The table summarizes PBEsol results from Quantum ESPRESSO for the Fermi velocity and formation energy of 11 crystals of two elements.

| crystal | structure | mean Fermi velocity (×10⁵ m/s) | formation energy (eV/atom) |
|---|---|---|---|
| BeTe | rock salt | 6.95 | 0.0967 |
| HfAu | CsCl type | 4.02 | -0.4589 |
| VPt | Pmma | 3.30 | -0.5839 |
| CsSi | Cmcm | 3.23 | 0.0442 |
| CoSi | NiAs type | 5.37 | -0.4242 |
| In2Pb | antifluorite | 7.74 | 0.1473 |
| Cs2Rb | Fmmm | 4.41 | -0.0090 |
| CuRu | Cmmm | 3.58 | 0.4220 |
| FeRu | CsCl type | 3.82 | 0.2080 |
| NiAg | CsCl type | 2.34 | 0.3161 |
| TiMo2 | Fmmm | 4.67 | -0.0773 |

At one end of the range sits In2Pb, with a Fermi velocity of 7.74 ×10⁵ m/s. At the other end is NiAg, with 2.34 ×10⁵ m/s. For these crystals, the formation energy and the Fermi velocity appear to vary independently of each other.